**Results for crystals of space group P4/mmm: elastic constant C13, elastic constant C11 and volume per atom**

So far I have finished 9 crystals of space group P4/mmm. The table shows their elastic constant C13, elastic constant C11 and volume per atom, all calculated with r2SCAN in the unnamed code.

| crystal | C13 (GPa) | C11 (GPa) | volume per atom (Å³) |
|---|---|---|---|
| TaWC2 | 168 | 631 | 10.73 |
| ScAl2InN4 | 156 | 469 | 10.37 |
| Ta3NbC4 | 128 | 612 | 11.14 |
| BaSrGe2O6 | 120 | 301 | 11.50 |
| HfTiC2 | 112 | 498 | 11.40 |
| Al6CuW | 86 | 172 | 14.84 |
| BaCaHf2O6 | 79 | 354 | 14.09 |
| HfTiPC | 62 | 318 | 14.31 |
| SrCaTe2 | 13 | 68 | 35.21 |

Of the crystals in the table, SrCaTe2 has the largest volume per atom (35.21 Å³) and ScAl2InN4 the smallest volume per atom (10.37 Å³). As far as I can see, the elastic constant C13 tends to run against the volume per atom: where the volume per atom is larger, the elastic constant C13 is usually lower. The trend does not hold for TaWC2 and ScAl2InN4. Although the volume per atom of TaWC2 is larger (10.73 Å³ compared with 10.37 Å³), its elastic constant C13 of 168 GPa is higher than the 156 GPa of ScAl2InN4.